**Table of formation energy and volume per atom: crystals of space group P6_3/mmc**

The table below lists the formation energy and volume per atom of 15 crystals of space group P6_3/mmc, calculated at the PBE+D3(BJ) level with GPAW 26.7.0.

```
crystal  formation energy (eV/atom)  volume per atom (Å³)
VSe2                        -0.6924                19.205
VSbTe4                      -0.0787                26.842
WSe2                        -0.5622                19.800
NiTe2                       -0.1438                22.343
TaTe2                       -0.3383                25.077
BiSe2                       -0.0594                26.778
SnC                          1.2852                22.067
VSbS4                       -0.4327                19.349
PdS2                         0.0128                20.144
SnSe2                       -0.1748                24.327
NiO2                        -0.6618                10.917
RuS2                        -0.2544                17.097
WS2                         -0.9647                17.400
NbO2                        -2.2575                12.244
W3MoSe8                     -0.5938                19.780
```

Crystals whose formation energy is higher mostly show a larger volume per atom as well. PdS2 and TaTe2 are an exception: the formation energy of PdS2 is higher (0.0128 eV/atom against -0.3383 eV/atom), but its volume per atom of 20.144 Å³ is smaller than that of TaTe2 (25.077 Å³). Averaged over the 3 crystals that contain tellurium, the volume per atom is 24.754 Å³. For the others the mean is 19.092 Å³. For volume per atom, the extremes are VSbTe4 at 26.842 Å³ and NiO2 at 10.917 Å³, the former being the largest and the latter the smallest in the table.